### Calculated Debye temperature and maximum zone-centre phonon frequency without LO shift for crystals that contain indium

PET-MAD-S 1.6 calculations in UPET 0.3.1 gave the Debye temperature and maximum zone-centre phonon frequency without LO shift listed here for 11 crystals that contain indium.

\begin{tabular}{lrr}
\hline
crystal & elastic Debye temperature (K) & max. phonon at Γ, no LO shift (cm⁻¹) \\
\hline
Ti4AlInC2 (P-6m2) & 606.80 & 620.90 \\
AlIn4P5 (R3m) & 313.27 & 438.86 \\
GaIn3Te4 (Cmmm) & 178.11 & 129.12 \\
InSe (rock salt) & 210.45 & 84.29 \\
In3AsP2 (C222) & 262.02 & 315.57 \\
YIn2N3 (P-3m1) & 498.14 & 573.29 \\
In8Sb3N5 (Pm) & 198.11 & 645.56 \\
ScInN2 (R3m) & 414.26 & 577.60 \\
InAu5 (R32) & 135.92 & 124.88 \\
In3SbAs2 (P2/m) & 237.65 & 161.85 \\
Sc3AlInN5 (R3m) & 757.98 & 726.18 \\
\hline
\end{tabular}

- In maximum zone-centre phonon frequency without LO shift, the table spanned 84.29 cm⁻¹ (InSe) to 726.18 cm⁻¹ (Sc3AlInN5).
- Where the maximum zone-centre phonon frequency without LO shift was higher, the Debye temperature was mostly higher too.
- The comparison of In8Sb3N5 with AlIn4P5 ran the other way. With 645.56 cm⁻¹ against 438.86 cm⁻¹, In8Sb3N5 had the higher maximum zone-centre phonon frequency without LO shift, yet its Debye temperature of 198.11 K was lower than the 313.27 K of AlIn4P5.
- Of the crystals listed, 4 contain nitrogen. Their mean maximum zone-centre phonon frequency without LO shift was 630.66 cm⁻¹, that of the others 267.92 cm⁻¹.